Calculations with PET-MAD-S 1.6 in UPET 0.3.1 provided the change in volume per atom and distance to the site's neighbours of the 17 point defects in crystals that contain silicon listed here.

| crystal | crystal structure | defect | change in volume (%) | mean distance to neighbours (Å) |
|---|---|---|---|---|
| Zr3Hf3Pd2Si8 | Pm | 6.25% Al | 0.24 | 2.7774 |
| HfTiSi2 | Pmn2_1 | 25% Zr | 0.59 | 2.7569 |
| WMoSi3Ge | Cm | 25% Ga | -0.09 | 2.6501 |
| W3MoSi5Ge3 | Cm | 11.1% Zn | -0.23 | 2.6456 |
| PdPtSi2 | Pmc2_1 | 6.25% Ge | 0.60 | 2.6425 |
| TiTaSi4 | Amm2 | 25% Ge | 3.21 | 2.6153 |
| Si6Ge | R3m | Sb-doped, cell of 42 atoms | 1.11 | 2.5617 |
| Si5GeSn2 | P3m1 | In-doped, cell of 32 atoms | 1.53 | 2.5612 |
| CaSi | Cmcm | Ga-doped, cell of 32 atoms | 0.67 | 2.5231 |
| Si3Ge5Sn2 | R3m | Ga-doped, cell of 30 atoms | 0.33 | 2.4806 |
| CoSi2 | fluorite | Pt-doped, cell of 24 atoms | 3.47 | 2.4670 |
| Si | diamond | 6.25% P | -1.26 | 2.3638 |
| NbSi2C3 | P3m1 | 11.1% Y | 1.51 | 2.2793 |
| SiPbC2 | P3m1 | Ge-doped, cell of 48 atoms | 0.53 | 2.0732 |
| Si5PbC6 | P3m1 | Ga-doped, cell of 36 atoms | 0.93 | 2.0492 |
| NbSiC2 | P3m1 | 25% N | -2.69 | 2.0422 |
| Si9C | R3m | N-doped, cell of 40 atoms | 2.71 | 1.6804 |

Within this set, knowing the distance to the site's neighbours of a crystal says little about its change in volume per atom. The 5 crystals that contain carbon have a mean distance to the site's neighbours of 2.0249 Å. For the others, the mean is 2.5871 Å.

The distance to the site's neighbours ranges from 1.6804 Å for N-doped Si9C to 2.7774 Å for Zr3Hf3Pd2Si8 with 6.25% Al. The distance to the site's neighbours hardly distinguishes Ge-doped SiPbC2 from NbSiC2 with 25% N, at 2.0732 Å and 2.0422 Å. The change in volume per atom, at 0.53 % and -2.69 %, does.